Films with (100) faces: computed band gap, ionisation energy and electron affinity

The table lists band gap, ionisation energy and electron affinity for 8 films with (100) faces, calculated at the HSE06 level with VASP. The geometries were relaxed with PBE prior to these calculations.

| crystal | crystal structure | film | band gap (eV) | ionisation energy (eV) | electron affinity (eV) |
|---|---|---|---|---|---|
| BiF3(100) | Pnma | 9.8 Å | 5.800 | 8.761 | 2.961 |
| CsAlBr4(100) | Pnma | 12.6 Å | 5.578 | 7.681 | 2.103 |
| ZrO2(100) | P4_2/nmc | 16.3 Å | 4.996 | 6.667 | 1.671 |
| SrBiBrO2(100) | Cmcm | 8.8 Å | 2.353 | 6.508 | 4.155 |
| InCuSe2(100) | Pmn2_1 | 8.3 Å | 1.227 | 5.601 | 4.374 |
| ZnHg2Te3(100) | Imm2 | 9.1 Å | 1.508 | 5.530 | 4.023 |
| SiGe2(100) | Pmn2_1 | 8.0 Å, H-capped | 1.958 | 5.002 | 3.044 |
| Pb3SeS2(100) | C2/m | 19.3 Å | 1.007 | 4.860 | 3.853 |

Where the band gap is larger, the ionisation energy is mostly higher too. Compare SiGe2(100) with InCuSe2(100): the band gap is 1.958 eV against 1.227 eV, while the ionisation energy is 5.002 eV against 5.601 eV, so the ionisation energy of SiGe2(100) is lower despite its larger band gap.